**Table of change in volume per atom, distance to the site's neighbours and density of states near the Fermi level for point defects in crystals that contain phosphorus**

Here is a table of 13 point defects in crystals that contain phosphorus with their change in volume per atom, distance to the site's neighbours and density of states near the Fermi level, all calculated with r2SCAN in VASP 6.6.1.

| crystal | crystal structure | defect | change in volume (%) | mean distance to neighbours (Å) | DOS within 0.4 eV of the Fermi level (states/eV per atom) |
|---|---|---|---|---|---|
| InBP2 | R3m | S-doped, cell of 28 atoms | -1.1 | 1.92 | 0.186 |
| Al3Ga3PN5 | P3m1 | Zn-doped, cell of 36 atoms | 0.4 | 2.08 | 0.033 |
| Al2InPN2 | P3m1 | 25% C | 1.2 | 2.09 | 0.186 |
| Al3In3P2N4 | P3m1 | 16.7% Ge | 1.4 | 2.11 | 0.098 |
| KNi2Sb2P2 | Immm | 25% Al | 4.2 | 2.35 | 0.323 |
| Al2In2PN3 | Pmm2 | 8.33% Ge | 4.7 | 2.38 | 0.108 |
| SrCuP | P6_3/mmc | 25% Cd | 6.1 | 2.41 | 0.229 |
| GaIn2BiP2 | P3m1 | Ge-doped, cell of 24 atoms | -2.8 | 2.49 | 0.103 |
| Sr2Cu6P5 | I4/mmm | As-doped, cell of 26 atoms | 1.3 | 2.51 | 0.202 |
| TaNb3As2P2 | Pmm2 | 12.5% S | -0.1 | 2.56 | 0.253 |
| MoP | WC type | Lu-doped, cell of 36 atoms | 1.9 | 2.57 | 0.402 |
| Nb3AsP2 | Imm2 | 16.7% Pb | 1.6 | 2.75 | 0.286 |
| LaRu2P2 | I4/mmm | Ba-doped, cell of 25 atoms | 2.4 | 3.39 | 0.471 |

Of all the entries, Ba-doped LaRu2P2 comes out with the highest density of states near the Fermi level (0.471 states/eV per atom) and Zn-doped Al3Ga3PN5 with the lowest (0.033 states/eV per atom). In most cases, a crystal whose distance to the site's neighbours is larger also has a density of states near the Fermi level that is higher. As-doped Sr2Cu6P5 and KNi2Sb2P2 with 25% Al are a case where the trend breaks. Although As-doped Sr2Cu6P5 has the larger distance to the site's neighbours, at 2.51 Å versus 2.35 Å, its density of states near the Fermi level is lower, at 0.202 states/eV per atom versus 0.323 states/eV per atom.